The density and volume per atom below are computed values. We got them with PBE+SOC in the unnamed plane-wave code, for 6 crystals of space group P-6m2. Don't count the mean atomic mass as a result. It comes from the formula alone.

```
crystal  density (g/cm³)  mean atomic mass (u)  volume per atom (Å³)
TaMo2N3           11.096                  69.1                 10.35
Y6MgAg             4.772                  83.2                 28.95
LiY6Ag             4.688                  81.0                 28.70
CaY6Ag             4.561                  85.2                 31.01
Y6ZnAg             5.348                  88.3                 27.43
Ca2SeS             2.616                  47.8                 30.34
```

For the volume per atom, the two ends are CaY6Ag at 31.01 Å³ and TaMo2N3 at 10.35 Å³. Now compare the density with the volume per atom. A higher density mostly comes with a smaller volume per atom. But look at Y6MgAg and LiY6Ag. Y6MgAg has the higher density, 4.772 g/cm³ against 4.688 g/cm³. Yet its volume per atom is larger: 28.95 Å³ against 28.70 Å³. Mean atomic mass in u, divided by volume per atom in Å³, times 1.6605. That is the density in g/cm³.